The table lists the minimum optical phonon frequency, volume per atom, elastic constant C44 and elastic constant C12 of 7 crystals that contain lead, calculated with PBE+D3(BJ) in VASP.

| crystal | min. optical phonon at Γ (cm⁻¹) | volume per atom (Å³) | C44 (GPa) | C12 (GPa) |
|---|---|---|---|---|
| SiPbCl6 (P312) | -40 | 29.60 | 0 | 20.2 |
| CdPbTe2 (R3m) | 19 | 37.58 | 2 | 13.5 |
| SiPbS4 (P-4m2) | 29 | 23.32 | 11 | 0.8 |
| SnPbCl6 (R3) | 39 | 29.44 | 6 | 14.1 |
| PtPb2 (I4/mmm) | 50 | 24.14 | 6 | 57.7 |
| PbO (P4/nmm) | 81 | 20.23 | 17 | 64.5 |
| MgPbO2 (P4mm) | 180 | 16.78 | 4 | 93.8 |

The elastic constant C12 ranges from 0.8 GPa for SiPbS4 up to 93.8 GPa for MgPbO2. A higher minimum optical phonon frequency usually goes with a higher elastic constant C12 in this set. The trend fails for SiPbS4 against SiPbCl6: SiPbS4 leads in minimum optical phonon frequency (29 cm⁻¹ against -40 cm⁻¹), but its elastic constant C12 is lower (0.8 GPa against 20.2 GPa). The phonon table reports each imaginary frequency with a minus sign. This signals that the structure, in this form, is not stable.